For 6 films that contain barium, the work function and density of states near the Fermi level were calculated with HSE06 in the unnamed plane-wave code, and the results are collected in the table. All structures used here had previously been relaxed with r2SCAN.

| crystal | crystal structure | film | work function (eV) | DOS within 0.2 eV of the Fermi level (states/eV per atom) |
|---|---|---|---|---|
| BaPt4Si4(001) | I4/m | 6.9 Å | 4.1 | 0.394 |
| Ba6NO3F2(010) | C2/m | 5.9 Å | 2.1 | 0.314 |
| BaAg2Ge2(100) | I4/mmm | 4.6 Å | 3.3 | 0.565 |
| BaMo3Te3(0001) | P6_3/m | 9.1 Å | 3.3 | 0.364 |
| Ba2Cu3O5(100) | Cmmm | 4.0 Å | 3.9 | 0.373 |
| BaIrGe(100) | P4/nmm | 6.3 Å | 2.4 | 0.357 |

- The work function ranges from 2.1 eV for Ba6NO3F2(010) to 4.1 eV for BaPt4Si4(001).
- On the whole, the work function and the density of states near the Fermi level rise together: where the work function is larger, the density of states near the Fermi level is mostly higher too.
- Ba2Cu3O5(100) and BaAg2Ge2(100) go against this tendency. The work function of Ba2Cu3O5(100) is larger (3.9 eV against 3.3 eV), while its density of states near the Fermi level is lower: 0.373 states/eV per atom against 0.565 states/eV per atom.